**Band gaps of crystals of space group P3m1 that contain oxygen**

This table holds the band gaps that I calculated for 12 crystals of space group P3m1 that contain oxygen. The calculations were done with RPBE in GPAW 26.7.0. For the structures, I used those obtained earlier by relaxation with PBE. Unlike the other values, the mean atomic mass follows from the formula alone.

\begin{tabular}{lrr}
\hline
crystal & band gap (eV) & mean atomic mass (u) \\
\hline
LaCuO2 & 0.000 & 58.61 \\
MgCo2O3 & 0.000 & 31.69 \\
MgZn3Cd2O6 & 0.221 & 45.10 \\
MgSn2O3 & 0.267 & 51.62 \\
MgCd2O3 & 0.416 & 49.52 \\
MgZnO2 & 1.790 & 30.42 \\
BaSrCaMgSn2O8 & 2.194 & 46.77 \\
LiLaO2 & 2.338 & 44.46 \\
HfTi3O8 & 3.475 & 37.51 \\
LaScO3 & 3.555 & 46.37 \\
LaYO3 & 4.129 & 55.16 \\
LaLuO3 & 4.203 & 72.38 \\
\hline
\end{tabular}

Comparing the band gap with the mean atomic mass, I find no consistent pattern. The band gap hardly separates LaYO3 from LaLuO3 (4.129 eV against 4.203 eV). The mean atomic mass, however, does: 55.16 u for LaYO3, 72.38 u for LaLuO3. With RPBE, calculated band gaps usually come out smaller than measured values.